# Films with (11-20) faces that contain selenium, band gap and surface energy

Below are 14 films with (11-20) faces that contain selenium with their band gap and surface energy. I computed every value in GPAW at the PBE level.

\begin{tabular}{lrrrr}
\hline
crystal & crystal structure & film & band gap (eV) & surface energy (J/m²) \\
\hline
ZrHfSe4(11-20) & R-3m & 10.0 Å & 0.00 & -0.29 \\
CdSe(11-20) & NiAs type & 8.1 Å & 0.96 & 0.08 \\
ZnHgTeSe(11-20) & R3m & 6.6 Å & 1.16 & 0.12 \\
Ni2SeS(11-20) & P-6m2 & 7.1 Å & 0.00 & 0.15 \\
CdPbTeSe(11-20) & R3m & 6.5 Å & 1.62 & 0.16 \\
FeSe(11-20) & NiAs type & 3.8 Å & 0.00 & 0.22 \\
Pb3SeS2(11-20) & P-3m1 & 8.6 Å & 1.31 & 0.24 \\
BaPbSeS(11-20) & R3m & 4.5 Å & 2.40 & 0.28 \\
ZnCuSeS(11-20) & P3m1 & 3.8 Å & 0.00 & 0.32 \\
ZnCuSe2(11-20) & R3m & 7.9 Å & 0.00 & 0.36 \\
SrSnSe2(11-20) & R-3m & 8.8 Å & 1.56 & 0.37 \\
SrMgTeSe(11-20) & R3m & 6.5 Å & 1.79 & 0.48 \\
Li3LaSeC(11-20) & P3m1 & 6.1 Å & 0.96 & 0.70 \\
Ta2SeC(11-20) & P-6m2 & 9.5 Å & 0.00 & 1.58 \\
\hline
\end{tabular}

Of all the crystals here, Ta2SeC(11-20) has the highest surface energy (1.58 J/m²) and ZrHfSe4(11-20) the lowest surface energy (-0.29 J/m²). Across this table, the surface energy shows no clear dependence on the band gap.